Crystals that contain tellurium: maximum atomic spin moment, volume per atom and density

The table below lists the maximum atomic spin moment, volume per atom and density of 8 crystals that contain tellurium, all calculated with PBEsol in VASP 6.6.1.

```
crystal,structure,max. spin moment of an atom (μB),volume per atom (Å³),density (g/cm³)
Mn3TeSe2,P3m1,4.0,22.7,5.48
MnCrTe2,P-3m1,3.6,21.0,7.17
MnFeTe2,P-3m1,3.4,18.7,8.13
ZnCrTe2,Pmmm,3.4,22.2,6.95
LiFeAgTe2,C2/m,2.9,25.1,5.63
Co2Te3O8,C2/c,2.5,13.9,5.79
Sr2FeTeO6,C2/m,1.9,15.3,4.94
Fe2TeC,Pmc2_1,0.6,12.2,8.53
```

As a rule, though not without exceptions, the crystals whose volume per atom is larger are also those whose maximum atomic spin moment is larger. Contrary to this tendency, LiFeAgTe2 has a larger volume per atom than MnCrTe2 (25.1 Å³ against 21.0 Å³), while its maximum atomic spin moment is smaller (2.9 μB against 3.6 μB). The volume per atom is largest for LiFeAgTe2, at 25.1 Å³, and smallest for Fe2TeC, at 12.2 Å³.